Below are calculated density and volume per atom for 15 crystals that contain selenium. The method throughout is rVV10, and the code is the unnamed code. Unlike the other columns, the mean atomic mass is simply worked out from the formula.

| crystal | structure | density (g/cm³) | volume per atom (Å³) | mean atomic mass (u) |
|---|---|---|---|---|
| Bi3SbTe2Se4 | Cm | 7.0 | 31.5 | 132.0 |
| ReMo3Se2S6 | Cm | 6.0 | 19.2 | 68.7 |
| Re2Sn2Te7Se | P3m1 | 7.6 | 28.9 | 131.8 |
| ZnSiSe3 | R-3 | 4.9 | 22.5 | 66.1 |
| PtMo3Te2Se6 | Pm | 7.3 | 23.1 | 101.0 |
| SiSe2 | P6_3/mmc | 4.8 | 21.4 | 62.0 |
| TiSeS | P3m1 | 4.2 | 21.1 | 53.0 |
| Bi2TeSeS | R3m | 7.1 | 30.8 | 131.3 |
| Sb4TeSe5 | Cm | 5.7 | 29.3 | 100.9 |
| MgSnSe2 | P4/nmm | 4.2 | 29.4 | 75.2 |
| PdSe2 | Fd-3m | 6.1 | 23.9 | 88.1 |
| Mn2SeS | P4mm | 4.4 | 20.9 | 55.2 |
| Se2C | CdI2 type | 5.4 | 17.6 | 56.7 |
| H6Se4C13 | P-1 | 2.5 | 13.6 | 20.8 |
| GeSnSe2 | P4mm | 5.3 | 27.4 | 87.3 |

Where the mean atomic mass is higher, the density is usually higher too. For MgSnSe2 and Se2C the rule breaks down. The mean atomic mass is 75.2 u for MgSnSe2 and 56.7 u for Se2C, while the density is 4.2 g/cm³ for MgSnSe2 and 5.4 g/cm³ for Se2C, so the density of MgSnSe2 is lower.

It may look odd that MgSnSe2 is less dense than Se2C while its atoms are heavier. The explanation is the volume per atom: 29.4 Å³ for MgSnSe2 against 17.6 Å³ for Se2C. Since density is mean atomic mass over volume per atom, the extra room more than makes up for the heavier atoms. No crystal in the table has a density above that of Re2Sn2Te7Se (7.6 g/cm³) or below that of H6Se4C13 (2.5 g/cm³).

A calculation like this cannot show whether each crystal can be made, and a few of them are known only on paper.